Table entries give the surface energy and mean nearest-neighbour distance for 9 films that contain antimony. These values come from MACE-MPA-0 calculations carried out in MACE.

| crystal | crystal structure | film | surface energy (J/m²) | mean nearest-neighbour distance (Å) |
|---|---|---|---|---|
| TaFeSb(110) | half-Heusler | 14.7 Å | 1.61 | 2.5134 |
| ScNbCo2Sb2(11-20) | R3m | 6.3 Å | 1.49 | 2.5138 |
| FeSb2(001) | Pnnm | 7.8 Å | 0.94 | 2.4976 |
| HoScSb2(11-20) | R-3m | 4.2 Å | 0.86 | 2.8529 |
| In3SbAsP(010) | Imm2 | 6.5 Å | 0.45 | 2.6397 |
| Ga5Sb3As2(11-20) | R3m | 8.4 Å | 0.42 | 2.5637 |
| BiSbTe3(100) | Immm | 9.1 Å | 0.16 | 2.9876 |
| Sb2Te3(100) | Immm | 4.3 Å | 0.15 | 2.8033 |
| GeSb2Te2Se2(10-11) | R-3m | 10.6 Å | 0.08 | 2.7294 |

- The mean nearest-neighbour distance ranges from 2.4976 Å for FeSb2(001) to 2.9876 Å for BiSbTe3(100).
- In general, the surface energy falls as the mean nearest-neighbour distance rises, though not in every case.
- HoScSb2(11-20) and Ga5Sb3As2(11-20) run against this tendency. HoScSb2(11-20) has the larger mean nearest-neighbour distance (2.8529 Å against 2.5637 Å), yet its surface energy is higher (0.86 J/m² against 0.42 J/m²).
- BiSbTe3(100) and GeSb2Te2Se2(10-11) likewise do not follow the tendency. With 2.9876 Å, BiSbTe3(100) has a larger mean nearest-neighbour distance than GeSb2Te2Se2(10-11), which reaches 2.7294 Å. The surface energy of BiSbTe3(100) is nonetheless higher, at 0.16 J/m² against 0.08 J/m².